Calculated density and mean nearest-neighbour distance of crystals of space group Pmm2 that contain oxygen

The table lists the density and mean nearest-neighbour distance of 12 crystals of space group Pmm2 that contain oxygen, calculated with PET-OMAD-S in UPET 0.3.1. Mean atomic masses in the table follow from the formulas and are not outputs of the calculations.

| crystal | density (g/cm³) | mean nearest-neighbour distance (Å) | mean atomic mass (u) |
|---|---|---|---|
| ZrHf3O8 | 9.561 | 2.0544 | 62.89 |
| ZrSnPb2O6 | 8.510 | 2.1271 | 72.03 |
| Zn2Cd2GePbO8 | 7.183 | 2.0048 | 54.53 |
| Ba2TiSnO6 | 6.648 | 2.1291 | 53.72 |
| Ba2VGaO6 | 6.499 | 2.0302 | 49.13 |
| TaNbO5 | 6.066 | 1.8871 | 50.55 |
| Zn5CdO6 | 5.969 | 1.9849 | 44.61 |
| K2TaNbO6 | 5.851 | 2.1210 | 44.80 |
| KLaTi2O6 | 5.112 | 2.0499 | 36.97 |
| NaLiCo2O4 | 4.630 | 1.9324 | 26.47 |
| KScZr2O6 | 4.262 | 2.0672 | 36.25 |
| Ca2CdGeO5 | 3.262 | 1.9683 | 38.35 |

Crystals with a higher mean atomic mass generally have a higher density as well. Ca2CdGeO5 has a higher mean atomic mass than NaLiCo2O4 (38.35 u against 26.47 u), yet its density is lower, at 3.262 g/cm³ against 4.630 g/cm³. Heavier atoms would by themselves raise the density of Ca2CdGeO5 relative to NaLiCo2O4. They occupy more room, however (19.5 Å³ against 9.5 Å³ per atom), and this makes Ca2CdGeO5 the less dense crystal. The density ranges from 3.262 g/cm³ for Ca2CdGeO5 to 9.561 g/cm³ for ZrHf3O8.